Calculated mean nearest-neighbour distance and surface energy of films that contain potassium

The table lists 11 films that contain potassium with their mean nearest-neighbour distance and surface energy, all calculated with PET-MAD-S 1.6+D3(BJ) in UPET 0.3.1.

<table>
<tr><th>crystal</th><th>crystal structure</th><th>film</th><th>mean nearest-neighbour distance (Å)</th><th>surface energy (J/m²)</th></tr>
<tr><td>RbK2Cl3(110)</td><td>I4/mmm</td><td>9.5 Å</td><td>3.1227</td><td>0.208</td></tr>
<tr><td>KCl(110)</td><td>rock salt</td><td>6.8 Å</td><td>3.0800</td><td>0.393</td></tr>
<tr><td>K5Br2Cl3(11-20)</td><td>R-3m</td><td>9.0 Å</td><td>3.0792</td><td>0.360</td></tr>
<tr><td>KHgSe(001)</td><td>C2/m</td><td>7.2 Å</td><td>2.9393</td><td>0.254</td></tr>
<tr><td>CsKF2(110)</td><td>P4/mmm</td><td>8.6 Å</td><td>2.7228</td><td>0.175</td></tr>
<tr><td>KBiS2(11-20)</td><td>R-3m</td><td>8.2 Å</td><td>2.7168</td><td>0.459</td></tr>
<tr><td>KF(001)</td><td>rock salt</td><td>15.9 Å</td><td>2.6375</td><td>0.340</td></tr>
<tr><td>KZnP(11-20)</td><td>P6_3/mmc</td><td>6.1 Å</td><td>2.5472</td><td>0.789</td></tr>
<tr><td>KBrO3(11-20)</td><td>R3m</td><td>8.9 Å</td><td>1.8863</td><td>0.282</td></tr>
<tr><td>KAsF6(11-20)</td><td>R-3</td><td>3.7 Å</td><td>1.8592</td><td>0.210</td></tr>
<tr><td>KClO4(001)</td><td>Pnma</td><td>3.6 Å</td><td>1.6638</td><td>0.238</td></tr>
</table>

The largest mean nearest-neighbour distance in the set belongs to RbK2Cl3(110) at 3.1227 Å, the smallest to KClO4(001) at 1.6638 Å. The mean nearest-neighbour distances do not follow the surface energies in any clear way in these data.